# Electron affinity, surface energy and minimum direct gap of films that contain boron

Below are electron affinity, surface energy and minimum direct gap for 7 films that contain boron. Every value is a calculated result. The calculations used PBEsol and were run in VASP.

| crystal | crystal structure | film | electron affinity (eV) | surface energy (J/m²) | minimum direct gap (eV) |
|---|---|---|---|---|---|
| BN(10-10) | wurtzite | 11.0 Å | 2.72 | 2.294 | 4.590 |
| InBSbN(11-20) | R3m | 3.6 Å | 3.50 | 0.496 | 1.329 |
| AlB2N3(100) | I-4m2 | 6.8 Å | 4.01 | 2.304 | 1.368 |
| InBP2(11-20) | R3m | 5.4 Å | 4.10 | 0.203 | 0.445 |
| InBAsP(100) | Pmn2_1 | 7.4 Å | 4.14 | 0.664 | 1.188 |
| GaBSb2(11-20) | R3m | 4.0 Å | 4.16 | 0.491 | 1.073 |
| Zn2AgBO4(100) | I-42m | 9.5 Å | 5.76 | 1.439 | 0.695 |

Of all crystals in the table, AlB2N3(100) has the highest surface energy, with 2.304 J/m². InBP2(11-20) has the lowest, with 0.203 J/m². As a rule, the minimum direct gap is larger in crystals whose surface energy is higher. Compare Zn2AgBO4(100) with InBSbN(11-20). The surface energy is 1.439 J/m² for Zn2AgBO4(100) and 0.496 J/m² for InBSbN(11-20), so it is higher for Zn2AgBO4(100). The minimum direct gap is 0.695 eV for Zn2AgBO4(100) and 1.329 eV for InBSbN(11-20), which is smaller for Zn2AgBO4(100). The mean surface energy is 0.454 J/m² for the 3 crystals that contain indium and 1.632 J/m² for all others.